Crystals of space group C2/m: minimum optical phonon frequency and Young's modulus

Here are minimum optical phonon frequency and Young's modulus for 10 crystals of space group C2/m. None of these are measured. They were calculated with SevenNet-0 in SevenNet. The mean atomic mass is not a calculated result. It follows from the formula.

| crystal | min. optical phonon at Γ (cm⁻¹) | mean atomic mass (u) | Young's modulus (GPa) |
|---|---|---|---|
| Sc3Ga2N5 | 149.9 | 34.43 | 293 |
| Zr5C2N3 | 124.0 | 52.22 | 307 |
| Sc6InBiN8 | 99.5 | 44.10 | 262 |
| ZrHfCo4Si4 | 77.1 | 61.78 | 149 |
| LaYCu2O4 | 76.5 | 52.36 | 71 |
| La2YAlO6 | 76.3 | 48.97 | 126 |
| Ta5NbC6 | 67.6 | 89.14 | 340 |
| Ca2LuRuO6 | 63.1 | 45.22 | 152 |
| Fe2CoNi3Pd2 | 38.1 | 69.94 | 135 |
| Ta8Nb2Ge5 | 37.5 | 133.10 | 96 |

There is a tendency here. A higher mean atomic mass mostly means a lower minimum optical phonon frequency. The tendency does not hold for ZrHfCo4Si4 and Ca2LuRuO6. The mean atomic mass is 61.78 u for ZrHfCo4Si4 and 45.22 u for Ca2LuRuO6. The minimum optical phonon frequency is 77.1 cm⁻¹ for ZrHfCo4Si4 and 63.1 cm⁻¹ for Ca2LuRuO6, so higher for ZrHfCo4Si4. Group the crystals. 3 of them contain nitrogen, with a mean minimum optical phonon frequency of 124.5 cm⁻¹. The others give a mean of 62.3 cm⁻¹.